Below, 12 films that contain nickel are listed together with their surface energy and mean nearest-neighbour distance, which were obtained from PET-OMat-S calculations in UPET.

```
crystal,crystal structure,film,surface energy (J/m²),mean nearest-neighbour distance (Å)
FeCo2Ni2(110),I4/mmm,3.5 Å,2.399,2.36
Ni2SiGe(110),Pmc2_1,8.7 Å,1.222,2.30
Ni3Cu(100),I4/mmm,7.1 Å,2.235,2.45
Fe2Ni(100),C2/m,6.1 Å,2.052,2.47
NiRuSiSn(100),Pmn2_1,5.5 Å,1.607,2.36
NiPt5Si3(010),Amm2,11.3 Å,1.382,2.39
TaNi2(001),I4/mmm,15.6 Å,2.397,2.57
NiRuGe2(100),P2_1,4.8 Å,1.324,2.44
KNi2S2(101),I4/mmm,11.0 Å,0.232,2.40
Co3Ni2(001),C2/m,7.7 Å,2.634,2.41
CoNiSiGe(010),Pmn2_1,15.8 Å,1.850,2.32
NiTe(10-10),NiAs type,3.4 Å,0.460,2.60
```

The values show no evident connection between the surface energy and the mean nearest-neighbour distance. A mean surface energy of 2.294 J/m² is found for the 3 crystals that contain cobalt, compared with 1.435 J/m² for the rest. The lowest surface energy was calculated for KNi2S2(101) and the highest for Co3Ni2(001), with values of 0.232 J/m² and 2.634 J/m² respectively.